This table contains 10 films with (11-20) faces that contain nitrogen. Their mean nearest-neighbour distance and band gap were computed in VASP 6.6.1 with r2SCAN.

| crystal | crystal structure | film | mean nearest-neighbour distance (Å) | band gap (eV) |
|---|---|---|---|---|
| Ba2N(11-20) | R-3m | 5.9 Å | 2.4805 | 0.00 |
| Hf2CN(11-20) | R-3m | 4.8 Å | 2.2077 | 0.00 |
| GaInN2(11-20) | R-3m | 4.7 Å | 2.1360 | 0.00 |
| TaNbCN(11-20) | P3m1 | 7.4 Å | 2.1305 | 0.00 |
| ZrTiN2(11-20) | R-3m | 4.7 Å | 2.1159 | 0.00 |
| TiTaCN(11-20) | R3m | 9.2 Å | 2.0910 | 0.00 |
| NaTaN2(11-20) | R-3m | 9.3 Å | 2.0824 | 1.85 |
| GaInAsN(11-20) | P3m1 | 3.8 Å | 2.0306 | 2.09 |
| AlGaAsN(11-20) | R3m | 5.4 Å | 1.9986 | 0.61 |
| AlGaPN(11-20) | P3m1 | 5.2 Å | 1.9806 | 1.50 |

Where the mean nearest-neighbour distance is larger, the band gap is mostly smaller. Against the trend, a larger mean nearest-neighbour distance is found for NaTaN2(11-20) than for AlGaAsN(11-20) (2.0824 Å and 1.9986 Å), whereas the band gap of NaTaN2(11-20) is larger: 1.85 eV, compared with 0.61 eV.

A further exception is found for GaInAsN(11-20) and AlGaPN(11-20): the mean nearest-neighbour distance of GaInAsN(11-20) is larger (2.0306 Å against 1.9806 Å), yet its band gap is larger (2.09 eV against 1.50 eV). The mean nearest-neighbour distance is nearly the same for AlGaAsN(11-20) (1.9986 Å) and AlGaPN(11-20) (1.9806 Å), but the band gap differs clearly: 0.61 eV against 1.50 eV. The smallest mean nearest-neighbour distance was calculated for AlGaPN(11-20) and the largest for Ba2N(11-20), with values of 1.9806 Å and 2.4805 Å respectively.